In the following table, 10 crystals of space group P4/mmm are compared by their entropy at 298 K, elastic constant C12, maximum zone-centre phonon frequency without LO shift and Fermi velocity, as calculated with PBEsol in VASP 6.6.1.

```json
[
  {"crystal": "Hg2Pd", "entropy at 298 K (J/(K·mol of atoms))": 50, "C12 (GPa)": 29.2, "max. phonon at Γ, no LO shift (cm⁻¹)": 180, "mean Fermi velocity (×10⁵ m/s)": 8.1},
  {"crystal": "AuPd", "entropy at 298 K (J/(K·mol of atoms))": 40, "C12 (GPa)": 139.2, "max. phonon at Γ, no LO shift (cm⁻¹)": 195, "mean Fermi velocity (×10⁵ m/s)": 5.1},
  {"crystal": "NbRhIr2", "entropy at 298 K (J/(K·mol of atoms))": 32, "C12 (GPa)": 213.5, "max. phonon at Γ, no LO shift (cm⁻¹)": 207, "mean Fermi velocity (×10⁵ m/s)": 6.1},
  {"crystal": "AgIr3", "entropy at 298 K (J/(K·mol of atoms))": 36, "C12 (GPa)": 133.7, "max. phonon at Γ, no LO shift (cm⁻¹)": 213, "mean Fermi velocity (×10⁵ m/s)": 5.1},
  {"crystal": "VPd", "entropy at 298 K (J/(K·mol of atoms))": 31, "C12 (GPa)": 71.8, "max. phonon at Γ, no LO shift (cm⁻¹)": 240, "mean Fermi velocity (×10⁵ m/s)": 3.9},
  {"crystal": "Ti2PtW", "entropy at 298 K (J/(K·mol of atoms))": 32, "C12 (GPa)": 157.6, "max. phonon at Γ, no LO shift (cm⁻¹)": 284, "mean Fermi velocity (×10⁵ m/s)": 4.0},
  {"crystal": "AlCuIr2", "entropy at 298 K (J/(K·mol of atoms))": 31, "C12 (GPa)": 122.2, "max. phonon at Γ, no LO shift (cm⁻¹)": 325, "mean Fermi velocity (×10⁵ m/s)": 3.1},
  {"crystal": "NbAlIr2", "entropy at 298 K (J/(K·mol of atoms))": 31, "C12 (GPa)": 135.1, "max. phonon at Γ, no LO shift (cm⁻¹)": 361, "mean Fermi velocity (×10⁵ m/s)": 6.7},
  {"crystal": "TaNbB2", "entropy at 298 K (J/(K·mol of atoms))": 17, "C12 (GPa)": 215.2, "max. phonon at Γ, no LO shift (cm⁻¹)": 606, "mean Fermi velocity (×10⁵ m/s)": 5.6},
  {"crystal": "LuTiN2", "entropy at 298 K (J/(K·mol of atoms))": 21, "C12 (GPa)": 148.7, "max. phonon at Γ, no LO shift (cm⁻¹)": 612, "mean Fermi velocity (×10⁵ m/s)": 6.2}
]
```

As a rule, though with some exceptions, the maximum zone-centre phonon frequency without LO shift is lower for crystals whose entropy at 298 K is higher. The tendency does not hold for AgIr3 and NbRhIr2: AgIr3 has the higher entropy at 298 K of the two, 36 J/(K·mol of atoms) against 32 J/(K·mol of atoms), but its maximum zone-centre phonon frequency without LO shift, 213 cm⁻¹, is higher than that of NbRhIr2, 207 cm⁻¹. For the 3 crystals that contain palladium, the mean entropy at 298 K comes to 40 J/(K·mol of atoms), whereas the other crystals average 29 J/(K·mol of atoms). Of the crystals listed, Hg2Pd has the highest entropy at 298 K, at 50 J/(K·mol of atoms), and TaNbB2 has the lowest, at 17 J/(K·mol of atoms).